We calculated the band gap and net spin moment per atom of 6 crystals of space group C2/c with r2SCAN, using GPAW. The values are collected below.

| crystal | band gap (eV) | net moment per atom (μB) |
|---|---|---|
| KFeSe2 | 1.094 | 0.00 |
| Mn2CrO4 | 0.840 | 0.29 |
| MgVF5 | 1.055 | 0.29 |
| FeH2SO5 | 1.108 | 0.44 |
| NaFeSn2O6 | 1.637 | 0.50 |
| NiPd3 | 0.000 | 0.50 |

We see no clear link between the net spin moment per atom and the band gap among these crystals.